Computed density of states near the Fermi level, outward shift of the neighbours and maximum shift of a host atom for a set of silicon vacancies in crystals that contain silicon

We begin with a table of 13 silicon vacancies in crystals that contain silicon. It shows the density of states near the Fermi level, outward shift of the neighbours and maximum shift of a host atom of each crystal, calculated in GPAW 26.7.0 with PBEsol.

```
crystal   crystal structure                                                           defect  DOS within 0.4 eV of the Fermi level (states/eV per atom)  mean outward shift of neighbours (Å)  max. shift of a host atom (Å)
Si14GeC                P3m1                      Si vacancy (site 3 of 14), cell of 47 atoms                                                      0.137                                  −0.4                           0.65
Si2GeC                 P3m1                       Si vacancy (site 2 of 4), cell of 31 atoms                                                      0.172                                   0.1                           0.51
Si3GeC2                Pmm2                       Si vacancy (site 2 of 4), cell of 23 atoms                                                      0.186                                   0.3                           0.41
Si3Ge4Sn               P3m1                       Si vacancy (site 1 of 3), cell of 31 atoms                                                      0.189                                  −0.1                           0.55
ZrCuSiAs             P4/nmm                                     Si vacancy, cell of 31 atoms                                                      0.221                                   0.0                           0.06
Si4GeC                 P3m1                       Si vacancy (site 3 of 4), cell of 23 atoms                                                      0.225                                   0.2                           0.44
Si3Ge2C                P3m1                      Si vacancy (next to 4 Ge), cell of 23 atoms                                                      0.233                                  −0.4                           0.41
HfSi2                  Cmcm             Si vacancy (next to 6 Hf and 2 Si), cell of 29 atoms                                                      0.241                                  −0.1                           0.28
Al8Si3C3               C2/m                       Si vacancy (7-fold site), cell of 27 atoms                                                      0.265                                  −0.2                           0.40
W3Si5Ge                Fmm2        Si vacancy (next to 1 Ge, 4 Si and 5 W), cell of 26 atoms                                                      0.335                                   0.0                           0.14
NbWSi3Ge               Amm2  Si vacancy (next to 3 Ge, 3 Nb, 2 Si and 2 W), cell of 35 atoms                                                      0.363                                   0.0                           0.10
Ti3NbSi4               Pmmm                       Si vacancy (site 2 of 2), cell of 31 atoms                                                      0.662                                   0.0                           0.11
Ti4Si3Ge               P2/m                       Si vacancy (site 2 of 3), cell of 31 atoms                                                      0.664                                   0.0                           0.10
```

Of the crystals in the table, the Si vacancy in Si14GeC has the largest maximum shift of a host atom, 0.65 Å, and the Si vacancy in ZrCuSiAs has the smallest, 0.06 Å. Broadly speaking, the density of states near the Fermi level decreases as the maximum shift of a host atom increases in this set, so that a larger maximum shift of a host atom generally means a lower density of states near the Fermi level. Not every crystal fits this picture. For the Si vacancy in Al8Si3C3 the maximum shift of a host atom is 0.40 Å, which is larger than the 0.06 Å of the Si vacancy in ZrCuSiAs, but for the Si vacancy in ZrCuSiAs the density of states near the Fermi level is 0.221 states/eV per atom, and that of the Si vacancy in Al8Si3C3, 0.265 states/eV per atom, is higher. The 6 crystals that contain carbon have a mean maximum shift of a host atom of 0.47 Å, while the others have a mean of 0.19 Å.